### Crystals of space group I2_13: calculated formation energy and volume per atom

For 6 crystals of space group I2_13, we calculated the formation energy and volume per atom with PBE, using VASP, and the results are collected in the table below. Unlike the other columns, the mean atomic mass comes from the formula rather than from the calculations.

<table>
<tr><th>crystal</th><th>formation energy (eV/atom)</th><th>volume per atom (Å³)</th><th>mean atomic mass (u)</th></tr>
<tr><td>Nd5Mn2Rh3</td><td>-0.35</td><td>24.12</td><td>114</td></tr>
<tr><td>La2Tm3Ga2Co3</td><td>-0.33</td><td>21.05</td><td>110</td></tr>
<tr><td>Pt3Sb2Se2</td><td>-0.31</td><td>21.77</td><td>141</td></tr>
<tr><td>Pt3Bi2Se2</td><td>-0.31</td><td>23.33</td><td>166</td></tr>
<tr><td>Ho5Al2Fe3</td><td>-0.16</td><td>20.61</td><td>105</td></tr>
<tr><td>Pt3As2Se2</td><td>-0.16</td><td>19.73</td><td>128</td></tr>
</table>

The formation energy and the volume per atom largely run against each other, so a higher formation energy mostly comes with a smaller volume per atom. The trend does not hold for Pt3Bi2Se2 and La2Tm3Ga2Co3. Although the formation energy of Pt3Bi2Se2, -0.31 eV/atom, is higher than that of La2Tm3Ga2Co3, -0.33 eV/atom, its volume per atom is larger, at 23.33 Å³ against 21.05 Å³. Among these crystals, Nd5Mn2Rh3 has the largest volume per atom at 24.12 Å³, while Pt3As2Se2 has the smallest at 19.73 Å³. In the series Pt3As2Se2 19.73 Å³, Pt3Sb2Se2 21.77 Å³, Pt3Bi2Se2 23.33 Å³, where one element is replaced by the next one down its group, the volume per atom rises at each step.